Below are minimum direct gaps of 13 crystals of three elements. The values come from G0W0@PBE calculations run in ABINIT. Before this step, each structure was relaxed with LDA. Atomic masses were taken from the formulas. They are not calculation output.

```
crystal         structure  minimum direct gap (eV)  mean atomic mass (u)
ScAlN2             P4/mmm                      1.6                    25
SiGeO4               Cmmm                      5.6                    27
LiZnN        half-Heusler                      1.5                    29
NbAlO4              P-4m2                      3.5                    31
LiZnP        half-Heusler                      2.6                    34
LaAlO3   cubic perovskite                      4.8                    43
Na3ICl2             P-6m2                      4.6                    44
HfSiO4               Cmmm                      3.9                    45
LiZnAs       half-Heusler                      1.4                    49
K3ICl2              P-6m2                      5.7                    53
SnPbO3               P4mm                      4.0                    75
Rb3ICl2             P-6m2                      5.7                    76
LiMgBi       half-Heusler                      1.4                    80
```

No clear link between minimum direct gap and mean atomic mass appears in these data. Compare SiGeO4 and K3ICl2: minimum direct gap nearly equal at 5.6 eV and 5.7 eV, mean atomic mass well apart at 27 u and 53 u.